Computed volume per atom and density for crystals of two elements

Using PBE in VASP, we calculated the volume per atom and density of 12 crystals of two elements, and the results are collected in the table below. The mean atomic mass needs no calculation of this kind, as it follows from the formula alone.

| crystal | volume per atom (Å³) | mean atomic mass (u) | density (g/cm³) |
|---|---|---|---|
| Pb2As (antifluorite) | 32.1 | 163 | 8.435 |
| MoAs3 (Cu3Au type) | 17.6 | 80 | 7.582 |
| Ag4O3 (P-43m) | 15.6 | 68 | 7.305 |
| SnO (P6/mmm) | 20.4 | 67 | 5.491 |
| Cd2H (cubic Laves) | 22.8 | 75 | 5.478 |
| WSe4 (I-43m) | 34.0 | 100 | 4.876 |
| Ga3N2 (R-3c) | 16.4 | 47 | 4.795 |
| GaP (P6_222) | 18.9 | 50 | 4.435 |
| GaP (I-4m2) | 20.9 | 50 | 4.009 |
| Si2Sn (Imma) | 24.8 | 58 | 3.900 |
| KMn (CsCl type) | 35.8 | 47 | 2.179 |
| C3F4 (Pbcn) | 14.6 | 16 | 1.816 |

- No crystal in the table has a density above that of Pb2As, which comes to 8.435 g/cm³, and none falls below that of C3F4, at 1.816 g/cm³.
- On the whole, crystals with a higher density also have a higher mean atomic mass, though the rule is not strict.
- One pair that breaks the pattern is Ag4O3 and WSe4. Although Ag4O3 has a higher density (7.305 g/cm³, compared with 4.876 g/cm³ for WSe4), its mean atomic mass is lower (68 u, compared with 100 u).
- Although its atoms are heavier, WSe4 is less dense than Ag4O3. This comes down entirely to space: each atom in WSe4 occupies 34.0 Å³, compared with 15.6 Å³ in Ag4O3.
- Ga3N2 and Si2Sn break the pattern too: Ga3N2 has the higher density (4.795 g/cm³ against 3.900 g/cm³), yet its mean atomic mass, at 47 u, is lower than that of Si2Sn (58 u).
- One might expect the crystal with heavier atoms to be denser, but Si2Sn is less dense than Ga3N2. Its atoms occupy 24.8 Å³ each, against 16.4 Å³, and since density is mass per volume, that difference decides the matter.